Films with (110) faces that contain sulfur: electron affinity, minimum direct gap and ionisation energy

The following 15 films with (110) faces that contain sulfur were calculated with PBEsol in VASP 6.6.1, and the table reports their electron affinity, minimum direct gap and ionisation energy.

| crystal | crystal structure | film | electron affinity (eV) | minimum direct gap (eV) | ionisation energy (eV) |
|---|---|---|---|---|---|
| HgS(110) | – | 10 Å, S at the surface | 5.01 | 0.503 | 5.5 |
| Hg2SeS(110) | Pmc2_1 | 7.4 Å | 4.80 | 0.606 | 5.4 |
| Pb4Se3S(110) | P4/mmm | 9.1 Å | 3.75 | 0.652 | 4.4 |
| PbS(110) | rock salt | 16.7 Å | 3.74 | 0.803 | 4.5 |
| Pb2SeS(110) | P2/m | 7.4 Å | 4.24 | 0.889 | 5.0 |
| HfSnS4(110) | Imma | 7.7 Å | 5.28 | 0.911 | 6.2 |
| Pb5Se4S(110) | I4/mmm | 6.1 Å | 3.23 | 1.163 | 4.4 |
| Sn2SeS3(110) | Imm2 | 5.2 Å | 4.66 | 1.223 | 5.7 |
| ZrSnS4(110) | Imma | 5.1 Å | 4.84 | 1.224 | 6.0 |
| MgCdS2(110) | P4/mmm | 10.6 Å | 4.53 | 1.350 | 4.9 |
| CuInS2(110) | I-42d | 3.9 Å | 4.02 | 1.401 | 5.4 |
| Ga2SeS(110) | Pmn2_1 | 10.4 Å | 4.30 | 1.458 | 5.7 |
| MgS(110) | rock salt | 14.6 Å | 3.32 | 1.765 | 5.1 |
| ZrSiSO3(110) | – | 9 Å, S at the surface | 4.39 | 2.243 | 6.5 |
| SrS(110) | rock salt | 4.2 Å | 1.88 | 2.754 | 4.6 |

Taken as a whole, the entries with a larger electron affinity also show a higher ionisation energy in most cases. One departure concerns HgS(110) and ZrSiSO3(110). The electron affinity is 5.01 eV for HgS(110) and 4.39 eV for ZrSiSO3(110), while the ionisation energy is 5.5 eV and 6.5 eV respectively, so the ionisation energy of HgS(110) is lower despite the larger electron affinity. Splitting the table by whether the crystals contain lead gives mean ionisation energies of 4.6 eV for those 4 and 5.5 eV for the rest.